Calculations with PBE in CP2K provide the defect formation energy and density of states near the Fermi level of 8 point defects in crystals that contain silicon, which are set out in the table below.

| crystal | crystal structure | defect | defect formation energy (eV) | DOS within 0.4 eV of the Fermi level (states/eV per atom) |
|---|---|---|---|---|
| NbW2Si6 | C2/m | W vacancy, cell of 26 atoms | 3.58 | 0.27 |
| Ni2PdPtSi4 | Pm | Ni-on-Pd antisite, cell of 32 atoms | -0.05 | 0.31 |
| Si4GeC3 | P-43m | Si interstitial, cell of 33 atoms | 2.49 | 0.07 |
| La2FeRuSi2 | P-4m2 | La vacancy, cell of 23 atoms | 2.91 | 0.79 |
| Hf2TiWSi8 | C222 | Si vacancy (next to 2 Hf, 9 Si, 2 Ti and 1 W), cell of 23 atoms | 1.56 | 0.35 |
| ScTaRu2Si2 | Pmn2_1 | Ru-on-Ta antisite, cell of 24 atoms | 0.71 | 0.56 |
| TiTaSi4 | F222 | Si vacancy (next to 9 Si, 2 Ta and 3 Ti), cell of 35 atoms | 2.20 | 0.34 |
| HfTiSi4 | P2/c | Ti-on-Hf antisite, cell of 24 atoms | -0.05 | 0.35 |

No clear relation between the density of states near the Fermi level and the defect formation energy emerges from these results.

Each defect is neutral, and its energy is calculated for atoms exchanged with the pure elements.